Net spin moment per atom and density of states near the Fermi level of films that contain cobalt: calculated values

For 7 films that contain cobalt, the net spin moment per atom and density of states near the Fermi level were calculated with PBE, using FLEUR, and are listed below. Structural relaxation was done in advance, with LDA.

```
crystal,crystal structure,film,net moment per atom (μB),DOS within 0.2 eV of the Fermi level (states/eV per atom)
FeCoNi(100),–,"12 Å, Co at the surface",1.45,1.20
Co3Cu2(001),Immm,18.2 Å,0.97,1.09
Fe2CoNi2Pt(100),–,"12 Å, Pt at the surface",1.28,1.06
Co4Cu(001),Immm,18.2 Å,1.28,0.99
Fe2CoNi(110),P4/mmm,8.1 Å,1.97,0.80
Fe2Co3Pt(110),–,"12 Å, Pt at the surface",1.79,0.79
FeCo(110),–,"12 Å, Fe at the surface",2.20,0.65
```

Across the table, the density of states near the Fermi level mostly decreases as the net spin moment per atom increases. The tendency does not hold for FeCoNi(100) compared with Fe2CoNi2Pt(100). Although the net spin moment per atom of FeCoNi(100) is larger, at 1.45 μB against 1.28 μB, its density of states near the Fermi level of 1.20 states/eV per atom is higher than the 1.06 states/eV per atom of Fe2CoNi2Pt(100). In the table, the net spin moment per atom of FeCo(110) (2.20 μB) is the largest, and that of Co3Cu2(001) (0.97 μB) the smallest.